# Crystals of four elements: formation energy, mean nearest-neighbour distance and density

Calculations with r2SCAN+D3(BJ) in VASP were carried out for 11 crystals of four elements, and the resulting formation energy, mean nearest-neighbour distance and density are tabulated below. The mean atomic mass is not a calculated result but follows from the formula.

| crystal | structure | mean atomic mass (u) | formation energy (eV/atom) | mean nearest-neighbour distance (Å) | density (g/cm³) |
|---|---|---|---|---|---|
| Bi5SbTe7Se2 | P3m1 | 147.85 | −0.28 | 3.0446 | 7.41 |
| ScBiSb2Te6 | R3m | 126.31 | −0.48 | 2.9972 | 6.44 |
| BiSb3Te3S3 | Cm | 105.32 | −0.27 | 2.8080 | 5.98 |
| CuBiSeCl2 | Cmcm | 84.48 | −0.72 | 2.6124 | 6.20 |
| ZrWSeS3 | P3m1 | 75.04 | −1.15 | 2.5094 | 6.03 |
| W4TeSe3S4 | Pm | 102.34 | −0.71 | 2.4625 | 8.57 |
| AlSnPS | P3m1 | 52.18 | −0.48 | 2.4219 | 3.57 |
| TaW2MoS8 | P3m1 | 75.09 | −1.06 | 2.4188 | 6.82 |
| InB5P2N4 | Amm2 | 23.90 | 0.05 | 1.5827 | 3.14 |
| GaB3AsN3 | Pmm2 | 27.39 | −0.28 | 1.5591 | 3.73 |
| ZnCdC2N4 | R-3m | 32.23 | −0.10 | 1.4885 | 4.53 |

The mean atomic mass mostly increases along with the density. An exception is TaW2MoS8: its density is higher than that of BiSb3Te3S3 (6.82 g/cm³ against 5.98 g/cm³), yet its mean atomic mass is lower (75.09 u against 105.32 u).

The lower density of BiSb3Te3S3 despite its heavier atoms follows from the volume per atom, which is 29.23 Å³ for BiSb3Te3S3 compared with 18.28 Å³ for TaW2MoS8. The extra volume more than offsets the extra mass. The 3 crystals that contain nitrogen have a mean density of 3.80 g/cm³, the others one of 6.38 g/cm³. W4TeSe3S4 has the highest density of the table, 8.57 g/cm³, and InB5P2N4 the lowest, 3.14 g/cm³.